**Maximum atomic spin moment and degree of spin polarisation near the Fermi level for a set of crystals of four elements**

The table below lists the maximum atomic spin moment and degree of spin polarisation near the Fermi level of 7 crystals of four elements, calculated with rSCAN in GPAW 26.7.0. Structural relaxation was carried out separately, with PBE, before the present calculations.

```
crystal,structure,max. spin moment of an atom (μB),degree of spin polarisation (%)
CsKFe4As4,Cmmm,1.68,22.87
MnFeNiPt,Pmmm,3.71,31.59
Mn3CuAu2Sn2,Amm2,3.73,43.87
Ga2Fe3Co3C,P4mm,2.81,16.75
TiTaCoRu,P4mm,1.59,45.12
FeCoNi2B4,Pmm2,1.71,5.20
FeNiPtRe,Pmmm,2.78,19.07
```

Within this set, the maximum atomic spin moment shows no evident dependence on the degree of spin polarisation near the Fermi level. Taking the 3 crystals that contain nickel as a group gives a mean degree of spin polarisation near the Fermi level of 18.62 %, compared with 32.15 % for the rest of the table. Of the crystals in the table, TiTaCoRu has the highest degree of spin polarisation near the Fermi level (45.12 %) and FeCoNi2B4 the lowest (5.20 %).